Using VASP at the PBEsol level, the Poisson's ratio, heat capacity at 300 K, Grüneisen parameter and minimum direct gap were worked out for 8 crystals of three elements, as the table shows.

| crystal | structure | Poisson's ratio | isobaric heat capacity at 300 K (J/(K·mol of atoms)) | Grüneisen parameter at 300 K | minimum direct gap (eV) |
|---|---|---|---|---|---|
| CaWO4 | I4_1/a | 0.342 | 19 | 1.1 | 3.99 |
| LiNbO3 | R-3 | 0.304 | 20 | 1.7 | 3.95 |
| SnSiO4 | I4_1/a | 0.339 | 17 | 1.3 | 2.09 |
| TaFeSb | half-Heusler | 0.287 | 23 | 1.6 | 1.55 |
| ZrNiGe | half-Heusler | 0.262 | 23 | 1.5 | 0.98 |
| B3P2N | Imm2 | 0.149 | 14 | 0.9 | 0.89 |
| BeSnAs2 | I-42d | 0.238 | 22 | 0.7 | 0.80 |
| BaLiSb | P6_3/mmc | 0.197 | 24 | 1.1 | 0.77 |

Broadly, the crystals with the larger minimum direct gaps were also those with the higher Poisson's ratios. The tendency did not hold for LiNbO3 and SnSiO4. Although LiNbO3 had the larger minimum direct gap, 3.95 eV against 2.09 eV, its Poisson's ratio was lower (0.304 against 0.339). The mean minimum direct gap was 3.34 eV for the 3 crystals that contain oxygen and 1.00 eV for the remainder. The largest minimum direct gap belonged to CaWO4 (3.99 eV), the smallest to BaLiSb (0.77 eV).